## Data set of mean nearest-neighbour distance and formation energy for crystals of three elements

For 9 crystals of three elements, the table reports the mean nearest-neighbour distance and formation energy. These are calculated values: VASP was used with PBE+D3(BJ) throughout. The column with the mean atomic mass is derived from the formula of each crystal rather than calculated.

| crystal | structure | mean atomic mass (u) | mean nearest-neighbour distance (Å) | formation energy (eV/atom) |
|---|---|---|---|---|
| MoBiBr | P-6m2 | 128.28 | 2.77 | 0.1528 |
| ZrTiI8 | P2 | 115.43 | 2.72 | −1.1509 |
| Sn2SeS3 | P2_1/m | 68.76 | 2.61 | −0.4843 |
| BiSb2Te3 | P3m1 | 139.22 | 3.05 | −0.1454 |
| TiTeS | P-6m2 | 69.18 | 2.61 | −0.8874 |
| VPt2Te6 | C2/m | 134.08 | 2.70 | −0.3099 |
| Zr3Te2Se4 | P-3m1 | 93.86 | 2.75 | −1.1849 |
| BiSb5Se6 | P3m1 | 107.63 | 2.86 | −0.2495 |
| TaNbS4 | P-3m1 | 67.02 | 2.47 | −1.1465 |

Crystals with a larger mean nearest-neighbour distance mostly have a higher mean atomic mass as well, though not in every case. Compare BiSb5Se6 with VPt2Te6. Although BiSb5Se6 has the larger mean nearest-neighbour distance (2.86 Å, against 2.70 Å for VPt2Te6), its mean atomic mass of 107.63 u is lower than the 134.08 u of VPt2Te6.